Listed here are 11 crystals that contain niobium together with their transverse speed of sound, elastic constant C13 and longitudinal speed of sound. The values were computed with PET-OMat-S in UPET 0.3.1.

| crystal | structure | transverse speed of sound (km/s) | C13 (GPa) | longitudinal speed of sound (km/s) |
|---|---|---|---|---|
| Ta2NbGe3 | P-3m1 | 2.021 | 132.25 | 4.4 |
| Nb4Co4NiRu | P4/mmm | 2.391 | 158.23 | 5.3 |
| TaNbP2 | P4/mmm | 2.926 | 74.15 | 5.7 |
| Nb5P6 | P6_3/mcm | 3.091 | 92.16 | 5.7 |
| Nb2C | CdI2 type | 3.298 | 128.21 | 6.5 |
| TaNbMoP3 | P3m1 | 3.881 | 141.10 | 6.6 |
| HfNbN2 | P-3m1 | 3.718 | 167.48 | 6.7 |
| Ta2NbCN2 | P-6m2 | 3.994 | 163.05 | 6.8 |
| HfNbC2 | P4/mmm | 4.161 | 111.98 | 6.9 |
| ZrTiNb2N4 | R3m | 3.972 | 218.73 | 7.6 |
| ZrNb2CN2 | P3m1 | 4.204 | 201.07 | 7.6 |

The data show that a higher longitudinal speed of sound is usually found alongside a higher transverse speed of sound. Against the tendency, HfNbC2 shows a higher transverse speed of sound than ZrTiNb2N4 (4.161 km/s against 3.972 km/s) together with a lower longitudinal speed of sound (6.9 km/s against 7.6 km/s). The 4 crystals that contain nitrogen have a mean longitudinal speed of sound of 7.2 km/s. The others have a mean of 5.9 km/s.